Calculated Fermi velocity, formation energy and density of states near the Fermi level of crystals that contain iridium

Calculations with PBE in GPAW provided the Fermi velocity, formation energy and density of states near the Fermi level for the 14 crystals that contain iridium in the following table. No calculation is needed for the mean atomic mass, which is determined by the formula.

| crystal | structure | mean Fermi velocity (×10⁵ m/s) | mean atomic mass (u) | formation energy (eV/atom) | DOS within 0.2 eV of the Fermi level (states/eV per atom) |
|---|---|---|---|---|---|
| TiAlCoIr | Pmmm | 3.71 | 82 | −0.697 | 0.529 |
| LiZn2Ir | Heusler | 8.80 | 82 | −0.324 | 0.286 |
| IrRuSiGe | P4mm | 4.73 | 99 | −0.284 | 0.499 |
| Co2Ir | CdI2 type | 3.11 | 103 | 0.069 | 1.314 |
| Cu2AgIr | P2/m | 3.80 | 107 | 0.233 | 0.752 |
| InIrP | half-Heusler | 5.57 | 113 | 0.017 | 0.535 |
| KInIr | half-Heusler | 3.12 | 115 | 0.606 | 0.802 |
| AgIrRu2 | Pmmm | 3.26 | 126 | 0.360 | 1.178 |
| MgIr2Sn | Heusler | 3.39 | 132 | −0.295 | 0.463 |
| AlPtIr | P3m1 | 7.02 | 138 | −0.534 | 0.373 |
| PtIrSi | half-Heusler | 9.98 | 138 | −0.632 | 0.311 |
| CuIrW2 | Pmm2 | 3.94 | 156 | 0.021 | 0.665 |
| Ir2Ru | CdI2 type | 6.32 | 162 | −0.022 | 0.919 |
| GaIr2Bi | P-6m2 | 6.14 | 166 | 0.004 | 0.448 |

Across the table, Fermi velocity and density of states near the Fermi level tend to move in opposite directions: where the Fermi velocity is higher, the density of states near the Fermi level is mostly lower. This does not hold for Ir2Ru and MgIr2Sn. The Fermi velocity of Ir2Ru is higher (6.32 ×10⁵ m/s against 3.39 ×10⁵ m/s), while its density of states near the Fermi level is higher (0.919 states/eV per atom against 0.463 states/eV per atom). Of all entries, PtIrSi has the highest Fermi velocity (9.98 ×10⁵ m/s) and Co2Ir the lowest (3.11 ×10⁵ m/s). Co2Ir and KInIr have nearly the same Fermi velocity (3.11 ×10⁵ m/s and 3.12 ×10⁵ m/s) but clearly different values of density of states near the Fermi level (1.314 states/eV per atom and 0.802 states/eV per atom).